### Crystals that contain tin: transverse speed of sound, mean nearest-neighbour distance, bulk modulus and longitudinal speed of sound

Using SevenNet and SevenNet-l3i5, I worked out the transverse speed of sound, mean nearest-neighbour distance, bulk modulus and longitudinal speed of sound of 7 crystals that contain tin. The results are gathered in the table.

```
crystal,structure,transverse speed of sound (km/s),mean nearest-neighbour distance (Å),bulk modulus (GPa),longitudinal speed of sound (km/s)
In2SiSnO7,Cm,2.9,1.85,106.3,5.55
SiSnPb2O8,P2,2.6,1.93,146.9,5.29
Hf2SiSnO8,Pmmm,3.6,1.98,224.2,6.86
ZnSnN2,P2_1/c,2.8,2.05,121.7,5.56
Ce2SnO6,P-3m1,2.9,2.28,180.8,6.06
Cu2HgSnSe4,I-4,1.6,2.49,53.2,3.47
Ta2Nb4HgSn,Pm,1.8,2.72,172.4,4.41
```

If I sort the table by longitudinal speed of sound, Hf2SiSnO8 comes out on top at 6.86 km/s and Cu2HgSnSe4 at the bottom at 3.47 km/s. I see a general tendency for the transverse speed of sound to be higher when the longitudinal speed of sound is higher. It is a tendency, not a law. The tendency does not hold for ZnSnN2 compared with In2SiSnO7. Although the longitudinal speed of sound of ZnSnN2 is higher (5.56 km/s against 5.55 km/s), its transverse speed of sound, 2.8 km/s, is lower than the 2.9 km/s of In2SiSnO7. Averaging the longitudinal speed of sound gives 5.94 km/s for the 4 crystals that contain oxygen and 4.48 km/s for all the others.